### Results for band gap, lattice parameter a and formation energy of crystals of space group F-43m that contain oxygen

The table lists the band gap, lattice parameter a and formation energy of 13 crystals of space group F-43m that contain oxygen, as calculated with r2SCAN in VASP. Unlike the other columns, the mean atomic mass follows directly from the formula.

| crystal | mean atomic mass (u) | band gap (eV) | a (Å) | formation energy (eV/atom) |
|---|---|---|---|---|
| BaSrZrSnO6 | 53.1 | 5.1 | 8.2773 | -3.0796 |
| BaNaSnBiO6 | 58.4 | 0.0 | 8.2695 | -1.8173 |
| CaZrHfPbO6 | 61.3 | 3.6 | 8.2340 | -3.1427 |
| In5CuO8 | 54.7 | 0.0 | 9.0867 | -1.6229 |
| BaSrZrTiO6 | 46.0 | 2.9 | 8.1294 | -3.5463 |
| BaSrZrPbO6 | 61.9 | 2.9 | 8.4339 | -2.7701 |
| BaSrHfNbO6 | 59.2 | 0.0 | 8.2043 | -3.4079 |
| BaNaTiNbO6 | 39.7 | 2.1 | 7.9430 | -3.1031 |
| BeMoO4 | 28.2 | 4.4 | 7.7958 | -2.4044 |
| Ag4WMoO8 | 59.9 | 2.2 | 9.3247 | -1.3695 |
| GeSnO4 | 42.6 | 2.8 | 8.4000 | -1.4947 |
| BaNaHfNbO6 | 52.8 | 2.9 | 8.1299 | -3.2564 |
| SrCaHfSnO6 | 52.1 | 4.7 | 8.1300 | -3.0563 |

A tendency is seen for the mean atomic mass to rise with the lattice parameter a: a larger lattice parameter a mostly goes with a higher mean atomic mass. One exception is given by In5CuO8, whose lattice parameter a (9.0867 Å) is larger than that of CaZrHfPbO6 (8.2340 Å) while its mean atomic mass (54.7 u) is lower than that of CaZrHfPbO6 (61.3 u). A further exception is found for GeSnO4 and BaSrHfNbO6: the lattice parameter a of GeSnO4 is larger (8.4000 Å against 8.2043 Å), yet its mean atomic mass is lower (42.6 u against 59.2 u). The smallest lattice parameter a was calculated for BeMoO4 and the largest for Ag4WMoO8, with values of 7.7958 Å and 9.3247 Å respectively.